The table below lists density and Debye temperature for 14 crystals that contain nitrogen. All values were calculated with PET-OMat-S in UPET.

```
crystal     structure  density (g/cm³)  elastic Debye temperature (K)
CaMg2N2         P-3m1             2.89                         692.93
AlGaPN             Pm             3.75                         513.79
Al2GaB3N6          Cm             3.92                         958.27
AlN         rock salt             4.04                        1097.74
Al3GaIn4N8         Cm             5.61                         519.38
In3As2N         I-4m2             5.77                         254.67
NbVN2            P3m1             5.86                         333.95
TiNb3N4          Pmm2             7.47                         684.91
VMoN2           P-6m2             7.71                         789.31
TiTaN            P3m1            10.37                         444.31
Ta2Nb3N5           C2            10.68                         672.97
ZrHf2CN2         Imm2            11.14                         532.09
Hf2VCN2          Imm2            11.17                         539.85
Hf2NbCN2         P3m1            11.58                         514.88
```

The density ranges from 2.89 g/cm³ for CaMg2N2 to 11.58 g/cm³ for Hf2NbCN2. Debye temperature and density don't seem to be related here in any clear way. With 513.79 K and 514.88 K, AlGaPN and Hf2NbCN2 are close in Debye temperature. In density they are not, at 3.75 g/cm³ against 11.58 g/cm³.